**Longitudinal speed of sound and density of crystals that contain magnesium**

Calculations with PBEsol in the unnamed code gave the longitudinal speed of sound and density of 9 crystals that contain magnesium. The table below shows the results.

```
crystal              longitudinal speed of sound (km/s)  density (g/cm³)
Ca2Mg4TeS5 (C2/m)                                  6.18              3.2
MgAg2GeSe2S2 (Fmm2)                                4.11              4.7
Mg2AlAgSe4 (I-42m)                                 4.26              4.1
Mg6TeSe5 (C2/m)                                    5.16              4.4
Mg2Zn2CdSe5 (Imm2)                                 4.19              4.6
Mg3SeO6 (R-3)                                      7.87              4.0
Mg2Ge2AsP3 (C2)                                    5.58              3.3
Mg3ZnO4 (Cmmm)                                     8.28              4.4
MgGeBi2 (I-42d)                                    2.87              6.3
```

Crystals with a higher density mostly have a lower longitudinal speed of sound. Mg3ZnO4 and Mg2Ge2AsP3 are an exception. Mg3ZnO4 has the higher density (4.4 g/cm³ against 3.3 g/cm³). Yet its longitudinal speed of sound is higher, at 8.28 km/s against 5.58 km/s. The density of MgGeBi2 is 6.3 g/cm³. This is the highest value in the table. The density of Ca2Mg4TeS5 is the lowest, at 3.2 g/cm³.